## Values of lattice parameter b and density across crystals of space group Immm

For this entry we calculated the lattice parameter b and density of 11 crystals of space group Immm, using EAM as implemented in LAMMPS.

```
crystal,b (Å),density (g/cm³)
Fe2Ni5,3.563,8.6
FeCo5NiPt,5.044,11.1
Ag2Pd,4.013,11.1
TaMo3,4.499,12.1
Ni2Pt,3.564,14.7
Au2Pd3,3.958,15.2
Pd2Pt,3.895,15.4
Ag2Au3,4.076,15.9
Pt2Mo,4.052,17.5
AgAu4,4.094,17.6
PdPt2,3.910,18.5
```

No crystal in the table has a lattice parameter b above that of FeCo5NiPt (5.044 Å) or below that of Fe2Ni5 (3.563 Å). We see no clear connection between the density and the lattice parameter b in these crystals.